**Density of states near the Fermi level and work function of films that contain aluminium**

Logged here are 10 films that contain aluminium with their density of states near the Fermi level and work function, computed at the PBE level using GPAW. The geometries used here come from an earlier relaxation with LDA.

```
crystal           crystal structure                     film  DOS within 0.2 eV of the Fermi level (states/eV per atom)  work function (eV)
Ti2AlSi3(010)                     –   8 Å, Al at the surface                                                      0.674                 4.3
TiTaAl4(100)                   P2/m                   18.1 Å                                                      0.433                 4.1
Al5W(10-10)                  P6_322                    4.2 Å                                                      0.728                 4.5
AlRu(110)                         –  12 Å, Al at the surface                                                      0.888                 4.7
Ti4Al(10-10)                      –  13 Å, Al at the surface                                                      0.973                 4.6
Al2Fe4Ni3(10-10)                  –  10 Å, Al at the surface                                                      0.964                 4.2
Al5Cu2(010)                     P-1                    5.7 Å                                                      0.416                 4.2
Mn3Al3Ir2(0001)                   –   8 Å, Al at the surface                                                      0.850                 4.6
Al9Co5Sb6(111)                    –  11 Å, Sb at the surface                                                      0.589                 3.6
KYAl8(010)                     C2/m                    8.6 Å                                                      0.407                 3.8
```

There is a general tendency in the table for a higher density of states near the Fermi level to go with a larger work function, although it does not hold for every pair. Al2Fe4Ni3(10-10) goes against this: its density of states near the Fermi level is higher than that of Al5W(10-10) (0.964 states/eV per atom against 0.728 states/eV per atom), yet its work function is smaller (4.2 eV against 4.5 eV). Another pair that goes against the trend is Al9Co5Sb6(111) and Al5Cu2(010). The density of states near the Fermi level of Al9Co5Sb6(111) is higher (0.589 states/eV per atom vs 0.416 states/eV per atom), but its work function of 3.6 eV is smaller than the 4.2 eV of Al5Cu2(010). Of the crystals listed, Ti4Al(10-10) has the highest density of states near the Fermi level, at 0.973 states/eV per atom, whilst KYAl8(010) has the lowest, at 0.407 states/eV per atom.